Calculated band gap and ionisation energy for a set of films with (001) faces

The following table summarizes calculated band gap and ionisation energy for 8 films with (001) faces. The calculations employed PBE as implemented in VASP. All calculations were performed on structures previously relaxed at the LDA level.

```
crystal       crystal structure                   film  band gap (eV)  ionisation energy (eV)
LiF(001)              rock salt                 17.6 Å           6.89                     7.7
NaF(001)              rock salt                  9.0 Å           5.81                     6.8
SiO2(001)              P4_12_12                  6.9 Å           3.72                     7.9
TiO2(001)                     –  9 Å, O at the surface           2.53                     6.3
TaNO(001)                P2_1/c                  5.1 Å           1.97                     6.8
AlGaO3(001)                C2/m                 11.0 Å           1.65                     6.8
Sc2AlN3(001)               Cmcm                  8.7 Å           0.64                     3.5
Ti3S2O4(001)                  –  9 Å, S at the surface           0.54                     6.0
```

A larger band gap is, for the most part, accompanied by a higher ionisation energy. One departure from the trend concerns TiO2(001) and AlGaO3(001): the band gap of TiO2(001) is larger (2.53 eV versus 1.65 eV), yet its ionisation energy (6.3 eV) is lower than that of AlGaO3(001) (6.8 eV). The largest band gap in the table, 6.89 eV, belongs to LiF(001), and the smallest, 0.54 eV, to Ti3S2O4(001). Separating the 5 crystals that contain oxygen from the rest gives mean band gap values of 2.08 eV and 4.45 eV, respectively.